# Crystals of two elements compared by band gaps

We calculated the band gaps of 10 crystals of two elements. The method was WC, and the runs were done in ABINIT 10.8.3. The atoms were not relaxed in these runs. That step had been done before, with r2SCAN. The mean atomic mass is not a calculated result. It follows directly from the formula.

<table>
<tr><th>crystal</th><th>mean atomic mass (u)</th><th>band gap (eV)</th></tr>
<tr><td>SiO2 (P2_1)</td><td>20.03</td><td>5.79</td></tr>
<tr><td>TiO2 (P6_222)</td><td>26.62</td><td>3.40</td></tr>
<tr><td>GeO2 (P6_222)</td><td>34.88</td><td>3.29</td></tr>
<tr><td>TiAl (CsCl type)</td><td>37.42</td><td>0.00</td></tr>
<tr><td>GeC (P3m1)</td><td>42.32</td><td>1.80</td></tr>
<tr><td>GeS (zinc blende)</td><td>52.34</td><td>0.00</td></tr>
<tr><td>SiSe2 (I-42d)</td><td>62.01</td><td>2.40</td></tr>
<tr><td>Ag2Te (P2_1/c)</td><td>114.45</td><td>0.00</td></tr>
<tr><td>PtSb (NiAs type)</td><td>158.42</td><td>0.00</td></tr>
<tr><td>NbAu2 (P6/mmm)</td><td>162.28</td><td>0.00</td></tr>
</table>

- Group the crystals. The 3 that contain oxygen have a mean band gap of 4.16 eV. The remaining ones have a mean of 0.60 eV.
- The mean atomic mass and the band gap tend to go opposite ways. A higher mean atomic mass usually comes with a smaller band gap. There can be exceptions.
- Not every pair follows this. For SiSe2, the mean atomic mass is 62.01 u, above the 37.42 u of TiAl. But the band gap of SiSe2 is 2.40 eV, which is larger than the 0.00 eV of TiAl.